**Calculated maximum shift of a host atom and defect formation energy for point defects in crystals that contain platinum**

For 12 point defects in crystals that contain platinum, the maximum shift of a host atom and defect formation energy were calculated with SevenNet-0, using SevenNet 0.13.0, and are collected in the following table.

| crystal | crystal structure | defect | max. shift of a host atom (Å) | defect formation energy (eV) |
|---|---|---|---|---|
| GdPtBi | half-Heusler | Bi interstitial, cell of 25 atoms | 0.166 | 2.331 |
| Sr2AgPtAs2 | P-6m2 | Ag-on-As antisite (next to 3 Ag), cell of 24 atoms | 0.149 | 1.694 |
| MnPt8 | I4/mmm | C interstitial, cell of 28 atoms | 0.167 | 1.599 |
| PtRu | P4/mmm | Pt vacancy, cell of 31 atoms | 0.186 | 1.452 |
| FeCo6Pt | P4/mmm | Fe vacancy, cell of 31 atoms | 0.075 | 1.356 |
| Pt2Si | Fmmm | Si vacancy, +1.2% biaxial strain in the (110) plane, cell of 23 atoms | 0.044 | 0.631 |
| PdPt3Si4 | Pm | Si vacancy (site 1 of 4), cell of 31 atoms | 0.151 | 0.579 |
| FePt3 | P4/mmm | Fe vacancy, cell of 31 atoms | 0.014 | 0.566 |
| Al4CuPt | I422 | Cu vacancy, cell of 23 atoms | 0.127 | 0.451 |
| Pt4Ru | I4/mmm | Pt-on-Ru antisite, cell of 25 atoms | 0.143 | 0.224 |
| Al3Pt2 | P-3m1 | O interstitial, −0.8% biaxial strain in the (0001) plane, cell of 31 atoms | 0.348 | −0.668 |
| Al3CuPt | P-3m1 | Pt interstitial, cell of 31 atoms | 2.985 | −1.601 |

The defect formation energy is highest for the Bi interstitial in GdPtBi (2.331 eV) and lowest for the Pt interstitial in Al3CuPt (−1.601 eV). No clear tendency is found when the defect formation energy is compared with the maximum shift of a host atom in this set. The 3 crystals that contain aluminium have a mean defect formation energy of −0.606 eV, and the others one of 1.159 eV.